## Computed values for crystals of four elements: volume per atom and minimum direct gap

Using PBE as implemented in Quantum ESPRESSO, the volume per atom and minimum direct gap were computed for 17 crystals of four elements. The table summarizes these values. The column for mean atomic mass comes from the chemical formula alone and not from the calculations.

| crystal | volume per atom (Å³) | mean atomic mass (u) | minimum direct gap (eV) |
|---|---|---|---|
| MgAlInO4 (R3m) | 11.50 | 32.87 | 2.73 |
| Ca2LiReO6 (Fm-3m) | 11.56 | 36.93 | 1.80 |
| ZrTi2Pb3O9 (Pmm2) | 14.41 | 63.50 | 2.41 |
| NaLiB2O4 (I-4) | 8.14 | 14.44 | 6.73 |
| Cd6Te3Se2S (Cm) | 32.33 | 103.94 | 0.28 |
| La2ScAlO6 (R-3) | 12.33 | 44.58 | 4.42 |
| RbKGeF6 (P3m1) | 16.39 | 34.58 | 5.84 |
| Sc2GaInN4 (P2/m) | 11.45 | 41.31 | 1.87 |
| Al4SbAs2P (Pm) | 24.36 | 51.31 | 0.71 |
| Li2TaOF5 (P3_1) | 11.31 | 33.98 | 4.86 |
| ScAl2InN4 (P3m1) | 12.91 | 33.72 | 1.62 |
| Y3Sc3InN7 (R3m) | 13.08 | 43.89 | 1.01 |
| YScTa2O8 (C2) | 11.91 | 51.98 | 3.93 |
| BaSrZr2O6 (I-42m) | 14.66 | 50.34 | 3.52 |
| InHgAsS3 (Cc) | 26.56 | 81.09 | 0.95 |
| LiHf2AlO6 (Pmm2) | 12.91 | 48.69 | 2.78 |
| ZrGe2SnO6 (P4/mmm) | 13.70 | 45.12 | 1.60 |

The largest volume per atom in the table belongs to Cd6Te3Se2S (32.33 Å³), while NaLiB2O4 has the smallest (8.14 Å³). As a rule, though not without exceptions, the crystals whose volume per atom is larger are also those whose mean atomic mass is higher. A case that does not fit is that of RbKGeF6 and YScTa2O8. The volume per atom is 16.39 Å³ for RbKGeF6 and 11.91 Å³ for YScTa2O8, and the mean atomic mass is 34.58 u and 51.98 u, so the crystal with the larger volume per atom here has the lower mean atomic mass. As a rule, PBE slightly overestimates volumes, so the densities it gives are slightly too low.